Calculated band gaps of crystals that contain oxygen

For 15 crystals that contain oxygen we compute the band gaps with HSE06@PBE, using GPAW, and collect the results in the table below. All structures enter these calculations after a prior relaxation with PBEsol. The calculations do not produce the mean atomic mass. We obtain it from the formula.

| crystal | structure | mean atomic mass (u) | band gap (eV) |
|---|---|---|---|
| MgZn8SnO10 | P-4 | 41.3 | 1.446 |
| Zn2GaAgO4 | P2/m | 46.5 | 1.908 |
| GeSnO4 | Pmmm | 42.6 | 2.503 |
| ZnO | rock salt | 40.7 | 2.739 |
| SiGePb2O8 | P3 | 53.6 | 2.961 |
| AgNbO3 | R3c | 49.8 | 3.797 |
| WPb2O5 | C2/m | 84.8 | 3.964 |
| K3As5O9 | P31m | 37.4 | 4.130 |
| HfSnO4 | P2_1/m | 60.2 | 4.384 |
| SnSiO4 | C2/m | 35.1 | 4.553 |
| Ba3SrTaNbO9 | P3m1 | 61.2 | 5.044 |
| Hf3SnO8 | P3m1 | 65.2 | 5.546 |
| LiTaO3 | Cmcm | 47.2 | 5.569 |
| HfSiO4 | I4_1/a | 45.1 | 6.938 |
| AlNO4 | I-4 | 17.5 | 8.016 |

AlNO4 shows the largest band gap in the table (8.016 eV), while MgZn8SnO10 shows the smallest (1.446 eV). The data reveal no systematic link between the mean atomic mass and the band gap.